Here you find calculated density and volume per atom for 11 crystals that contain sulfur. The method is PBE, and the program is VASP 6.6.1. The mean atomic mass is not a calculated result. It follows from the formula. Expect PBE volumes to be slightly too large and PBE densities slightly too low.

```
crystal           density (g/cm³)  mean atomic mass (u)  volume per atom (Å³)
Li3SiS2 (R-3m)                1.3                  18.8                 23.62
Na6S (Im-3m)                  0.9                  24.3                 43.35
ScSiS4 (P6/mmm)               1.9                  33.5                 29.88
Mg3CdS4 (P1)                  2.7                  39.2                 23.80
CdS5 (P2_12_12)               2.3                  45.5                 32.71
CdS3 (Fm-3m)                  4.8                  52.1                 17.98
In2SiS5 (F-43m)               2.4                  52.3                 35.93
ZrGa2S2 (P4/mmm)              3.5                  59.0                 27.74
TaInS3 (I4/mcm)               6.0                  78.4                 21.77
PdPt3S8 (P-3m1)               5.5                  79.0                 23.75
Sb7S (Fm-3m)                  7.0                 110.5                 26.28
```

Crystals with a higher mean atomic mass tend to have a higher density as well. Not all crystals follow it. Na6S has a higher mean atomic mass than Li3SiS2, 24.3 u versus 18.8 u. Its density, however, is lower: 0.9 g/cm³ versus 1.3 g/cm³. Why is Na6S less dense than Li3SiS2? Its atoms are heavier, but they take up more room: 43.35 Å³ against 23.62 Å³. Density is mean atomic mass divided by volume per atom. So the larger volume explains it. Of the crystals listed, 3 contain silicon. Their density averages 1.9 g/cm³, against 4.1 g/cm³ for the others. The density spans from 0.9 g/cm³ for Na6S to 7.0 g/cm³ for Sb7S.